**Calculated longitudinal speed of sound and effective hole mass of crystals of four elements**

CP2K calculations with PBEsol supplied the longitudinal speed of sound and effective hole mass of the 14 crystals of four elements tabulated below.

| crystal | longitudinal speed of sound (km/s) | hole mass (mₑ) |
|---|---|---|
| AlIn2As2P (Imm2) | 4.7 | 0.09 |
| GePbTeS (R3m) | 3.3 | 0.12 |
| AlGaAg2Te4 (I-4) | 3.6 | 0.14 |
| AlCd2AgSe4 (I-42m) | 3.8 | 0.24 |
| GaB2PN2 (I-4m2) | 9.8 | 0.33 |
| Li2AlInTe4 (I-4) | 3.1 | 0.42 |
| LiZnPTe4 (I-4) | 2.8 | 0.43 |
| Ca2SiGeO6 (Fm-3m) | 9.1 | 0.89 |
| SnSbClO2 (Cmcm) | 4.1 | 0.92 |
| HfTiSi2S8 (I-4m2) | 6.3 | 0.95 |
| SiGeSe2S2 (C2) | 3.4 | 1.05 |
| Ba2ZrTiO6 (Fm-3m) | 7.1 | 1.10 |
| WMoPb2O8 (I-4) | 3.8 | 1.38 |
| CaHgC2O6 (R-3) | 4.8 | 1.77 |

Of the crystals listed, GaB2PN2 has the highest longitudinal speed of sound, 9.8 km/s, and LiZnPTe4 the lowest, 2.8 km/s. The effective hole mass gives little guide to the longitudinal speed of sound here. Split by whether they contain tellurium, the crystals give mean longitudinal speeds of sound of 3.2 km/s for the 4 that do and 5.7 km/s for the others.